This table gives calculated Fermi velocity, mean nearest-neighbour distance and density for 10 crystals of the CsCl type. The method is r2SCAN+SOC, and the program is VASP 6.6.1. The mean atomic mass is not a calculated result. It follows directly from the formula.

```
crystal  mean Fermi velocity (×10⁵ m/s)  mean atomic mass (u)  mean nearest-neighbour distance (Å)  density (g/cm³)
ScAg                               5.18                    76                               2.9590              6.4
PtRu                               3.57                   148                               2.6778             16.6
YRh                                5.13                    96                               2.9606              8.0
AlIr                               4.88                   110                               2.5939             13.5
MgSc                               3.77                    35                               3.1159              2.5
AgRu                               3.50                   104                               2.7098             11.3
AlRu                               5.72                    64                               2.5847              8.0
InRh                               4.12                   109                               2.7798             10.9
GaRh                               4.90                    86                               2.6029             10.6
AlRh                               5.85                    65                               2.5793              8.2
```

Crystals with a higher mean atomic mass mostly have a higher density as well. Compare ScAg with AlRu: a higher mean atomic mass for ScAg (76 u against 64 u) comes with a lower density (6.4 g/cm³ against 8.0 g/cm³). For ScAg the mean atomic mass is larger than for AlRu, but the volume per atom is larger still, 19.945 Å³ against 13.292 Å³. Density being mean atomic mass over volume per atom, ScAg ends up the less dense crystal. The density grows step by step along AlRh 8.2 g/cm³, GaRh 10.6 g/cm³, InRh 10.9 g/cm³, where a single element moves down its group.